The following table gives calculated maximum shift of a host atom and defect formation energy for 14 point defects in crystals that contain nitrogen. The calculations used PET-OMat-S+D3(BJ) as implemented in UPET.

```
crystal     crystal structure                                                    defect  max. shift of a host atom (Å)  defect formation energy (eV)
Ga3AlN4                    Cm                Ga vacancy (site 3 of 6), cell of 31 atoms                           0.19                           7.6
AlN                  wurtzite                               N vacancy, cell of 35 atoms                           0.03                           4.8
Ge3N4                   I-43d                          H interstitial, cell of 29 atoms                           0.12                           0.1
AlBPN                   P-6m2                               B vacancy, cell of 35 atoms                           0.18                           2.8
Si5GeN8                   I-4         Ge-on-Si antisite (site 2 of 2), cell of 28 atoms                           0.09                           2.3
GaAlN2                  P-4m2                              Ga vacancy, cell of 31 atoms                           0.15                           7.8
Si3Ge3N8                  P-6                N vacancy (next to 3 Si), cell of 27 atoms                           0.07                           4.8
LaY3N4                   Cmmm                          Y interstitial, cell of 33 atoms                           0.50                           5.1
Al2Ga4P3N3               P3m1           P-on-N antisite (site 1 of 3), cell of 36 atoms                           0.35                           0.5
Si9Ge3N16                  P1                N vacancy (site 5 of 16), cell of 27 atoms                           0.14                           4.3
Sc3InN4                  Cmmm       N vacancy (next to 1 In and 5 Sc), cell of 31 atoms                           0.34                           3.4
YSc3In2N6                Amm2  N vacancy (next to 2 In, 3 Sc and 1 Y), cell of 23 atoms                           0.25                           2.4
GaAl3N4                 P-43m                               N vacancy, cell of 31 atoms                           0.12                           4.1
YSc2InN4                I-4m2                               Y vacancy, cell of 31 atoms                           0.12                           9.1
```

The maximum shift of a host atom is largest for the Y interstitial in LaY3N4, with 0.50 Å, and smallest for the N vacancy in AlN, with 0.03 Å. In these crystals, the defect formation energy and the maximum shift of a host atom do not appear to be related in any clear way. The energies listed apply to neutral defects, taking the pure elements as the source and sink of exchanged atoms.